**Aluminium vacancies: maximum shift of a host atom, defect formation energy and outward shift of the neighbours**

The numbers below are calculated, not measured. They give maximum shift of a host atom, defect formation energy and outward shift of the neighbours for 10 aluminium vacancies, from PBEsol runs in the unnamed plane-wave code.

| crystal | crystal structure | defect | max. shift of a host atom (Å) | defect formation energy (eV) | mean outward shift of neighbours (Å) |
|---|---|---|---|---|---|
| LiAlO2 | P4_12_12 | Al vacancy, cell of 31 atoms | 0.314 | 13.163 | 0.177 |
| TaVAl2O8 | Cm | Al vacancy (site 1 of 2), cell of 35 atoms | 0.293 | 12.722 | 0.134 |
| Al4GaIn7N12 | P3m1 | Al vacancy (site 1 of 2), cell of 23 atoms | 0.371 | 8.216 | 0.344 |
| Ti2AlCuO6 | R3 | Al vacancy, cell of 39 atoms | 0.243 | 6.354 | 0.192 |
| Al2In5P5N2 | Imm2 | Al vacancy (next to 4 P), cell of 27 atoms | 1.628 | 4.106 | -0.480 |
| AlCo | CsCl type | Al vacancy, cell of 31 atoms | 0.038 | 3.412 | -0.012 |
| Al2S3 | R-3c | Al vacancy, cell of 39 atoms | 0.198 | 3.277 | 0.043 |
| TiAl2 | Cmmm | Al vacancy (site 3 of 3), cell of 35 atoms | 0.063 | 1.909 | -0.011 |
| Al2GaB2As5 | Imm2 | Al vacancy (site 2 of 2), cell of 49 atoms | 0.420 | 1.907 | -0.315 |
| Ti3Al8W | Amm2 | Al vacancy (next to 8 Al, 2 Ti and 2 W), cell of 35 atoms | 0.108 | 1.513 | -0.027 |

The Al vacancy in Al4GaIn7N12 has the largest outward shift of the neighbours, at 0.344 Å. The Al vacancy in Al2In5P5N2 has the smallest, at -0.480 Å. There is a rough trend. A larger outward shift of the neighbours mostly comes with a higher defect formation energy. The trend breaks for the Al vacancy in TiAl2 and the Al vacancy in Al2In5P5N2. Their outward shifts of the neighbours are -0.011 Å and -0.480 Å, their defect formation energies 1.909 eV and 4.106 eV. So the Al vacancy in TiAl2 has the larger outward shift of the neighbours but a lower defect formation energy.

The energies are for neutral defects, with atoms exchanged with the pure elements.